Calculations were carried out with PySCF at the PBEsol0 level for 7 crystals of two elements. The band gaps obtained are listed below. Structural relaxation had been performed with r2SCAN before the calculations reported here. The mean atomic mass is not a result of the calculations but follows directly from the chemical formula.

| crystal | structure | band gap (eV) | mean atomic mass (u) |
|---|---|---|---|
| GaN | wurtzite | 3.6 | 41.87 |
| RbI | rock salt | 5.3 | 106.18 |
| HgTe | zinc blende | 0.5 | 164.09 |
| GaN | zinc blende | 3.5 | 41.87 |
| HfC | zinc blende | 1.6 | 95.25 |
| BaS | rock salt | 3.9 | 84.70 |
| ZnS | wurtzite | 3.8 | 48.72 |

No clear relation between the mean atomic mass and the band gap is apparent in this table. Of all entries, RbI has the largest band gap and HgTe the smallest, with 5.3 eV and 0.5 eV respectively. Averaged over the 3 crystals that have the zinc-blende structure, the band gap is 1.9 eV. For the remaining crystals, the average is 4.2 eV.